Maximum gap near the Fermi level and distance to the site's neighbours of point defects in crystals that contain tin

The following table collects calculated values of the maximum gap near the Fermi level and distance to the site's neighbours for 6 point defects in crystals that contain tin. Each value was obtained with PBE+D3, as implemented in SIESTA.

| crystal | crystal structure | defect | max. gap near the Fermi level (eV) | mean distance to neighbours (Å) |
|---|---|---|---|---|
| GeSnO4 | Cmmm | Al-doped, cell of 24 atoms | 0.7 | 1.951 |
| SnSeS | P-3m1 | I-doped, cell of 24 atoms | 0.7 | 3.072 |
| SnSiO4 | Cmmm | Bi-doped, cell of 24 atoms | 0.8 | 2.197 |
| Cu2ZnSnS4 | I-4 | 12.5% Cl | 0.5 | 2.595 |
| Mg6ZnSnO8 | C2/m | 16.7% Al | 1.4 | 1.944 |
| Rb2SnF6 | P-3m1 | Ba-doped, cell of 27 atoms | 4.3 | 2.896 |

The maximum gap near the Fermi level ranges from 0.5 eV for Cu2ZnSnS4 with 12.5% Cl to 4.3 eV for Ba-doped Rb2SnF6. The maximum gap near the Fermi level and the distance to the site's neighbours appear to vary independently of each other within this set.